Scandium-doped crystals, calculated distance to the site's neighbours and change in volume per atom

For 10 scandium-doped crystals, distance to the site's neighbours and change in volume per atom were calculated with GFN1-xTB, using tblite.

| crystal | crystal structure | defect | mean distance to neighbours (Å) | change in volume (%) |
|---|---|---|---|---|
| TiVC2 | P4/mmm | Sc-doped, cell of 32 atoms | 2.135 | -0.72 |
| Si4SnC5 | P3m1 | Sc-doped, cell of 40 atoms | 2.051 | -1.53 |
| NbMoS4 | P-6m2 | Sc-doped, cell of 24 atoms | 2.476 | 0.28 |
| W3MoS8 | P-6m2 | Sc-doped, cell of 48 atoms | 2.434 | 0.58 |
| Ti | hcp | Sc-doped, cell of 36 atoms | 2.969 | -0.52 |
| TiC | rock salt | Sc-doped, cell of 32 atoms | 2.208 | 0.22 |
| WMoSe2S2 | P-6m2 | Sc-doped, cell of 24 atoms | 2.470 | 0.64 |
| Nb | bcc | Sc-doped, cell of 32 atoms | 3.011 | 0.76 |
| Rh | fcc | Sc-doped, cell of 27 atoms | 2.716 | 0.97 |
| VC | rock salt | Sc-doped, cell of 32 atoms | 2.149 | 0.24 |

Distance to the site's neighbours ranges from 2.051 Å for Sc-doped Si4SnC5 to 3.011 Å for Sc-doped Nb. The distance to the site's neighbours and the change in volume per atom tend to rise together: a larger distance to the site's neighbours mostly comes with a larger change in volume per atom. The trend fails for Sc-doped Ti against Sc-doped W3MoS8. Distance to the site's neighbours: 2.969 Å and 2.434 Å. Change in volume per atom: -0.52 % and 0.58 %. So Sc-doped Ti has the larger distance to the site's neighbours, yet its change in volume per atom is smaller. Mean distance to the site's neighbours: 2.136 Å for the 4 crystals that contain carbon, 2.679 Å for the rest.